### Results for point defects in crystals that contain arsenic: density of states near the Fermi level and change in volume per atom

The table below lists density of states near the Fermi level and change in volume per atom for 7 point defects in crystals that contain arsenic, all calculated with LDA in CP2K.

| crystal | crystal structure | defect | DOS within 0.4 eV of the Fermi level (states/eV per atom) | change in volume (%) |
|---|---|---|---|---|
| InAs | rock salt | 12.5% Si | 0.5 | -0.527 |
| CdSn2As2 | R-3m | 14.3% Mg | 0.3 | -0.075 |
| Ga4As3N | Cm | 16.7% Ge | 0.2 | -0.341 |
| AlGaBiAs | R3m | Pb-doped, cell of 28 atoms | 0.1 | 2.380 |
| B4AsPN2 | P1 | 12.5% C | 0.1 | 0.553 |
| B4AsN3 | P3m1 | 8.33% C | 0.0 | 1.078 |
| BAsC2 | Pmm2 | 12.5% O, +1% biaxial strain in the (100) plane | 0.0 | 5.662 |

The largest change in volume per atom in the table belongs to BAsC2 with 12.5% O (5.662 %), the smallest to InAs with 12.5% Si (-0.527 %). The density of states near the Fermi level and the change in volume per atom tend to move in opposite directions: where the density of states near the Fermi level is higher, the change in volume per atom is mostly smaller. The tendency does not hold for CdSn2As2 with 14.3% Mg and Ga4As3N with 16.7% Ge. The density of states near the Fermi level is 0.3 states/eV per atom for CdSn2As2 with 14.3% Mg and 0.2 states/eV per atom for Ga4As3N with 16.7% Ge, while the change in volume per atom is -0.075 % and -0.341 % respectively, so the change in volume per atom of CdSn2As2 with 14.3% Mg is larger. Among the crystals that contain boron, 3 in number, the mean change in volume per atom is 2.431 %. For the other crystals it is 0.359 %.